# Distance to the site's neighbours and density of states near the Fermi level of point defects in crystals that contain silver

For 10 point defects in crystals that contain silver, we calculated the distance to the site's neighbours and density of states near the Fermi level with PBE, using VASP. The results are collected in the table below.

```
crystal	crystal structure	defect	mean distance to neighbours (Å)	DOS within 0.4 eV of the Fermi level (states/eV per atom)
AgAu	R-3m	25% Zn	2.91	0.30
Al4Ni2AgRu	R-3m	6.25% Si	2.73	0.31
InAg3	C2/m	25% Pb	3.18	0.30
Ni3Ag3Sn2	P-4m2	16.7% Fe	2.71	0.59
Ag	P6_3/mmc	25% Pt	2.88	0.35
Ag2Au	CdI2 type	12.5% In	2.96	0.27
CuAg2Sn	P2_1/m	12.5% Pb, −1.2% biaxial strain in the (001) plane	3.11	0.30
AlAg	WC type	8.33% Pd	2.85	0.26
Ta2Ag2Te3S3	Amm2	11.1% As	2.71	0.23
Co2Ag	CdI2 type	5.56% Au	2.74	0.91
```

No systematic connection between the distance to the site's neighbours and the density of states near the Fermi level is apparent in these results. The distance to the site's neighbours hardly distinguishes Al4Ni2AgRu with 6.25% Si from Co2Ag with 5.56% Au, with 2.73 Å and 2.74 Å. Their densities of states near the Fermi level, however, are 0.31 states/eV per atom and 0.91 states/eV per atom. Of all entries, Co2Ag with 5.56% Au shows the highest density of states near the Fermi level and Ta2Ag2Te3S3 with 11.1% As the lowest, at 0.91 states/eV per atom and 0.23 states/eV per atom respectively.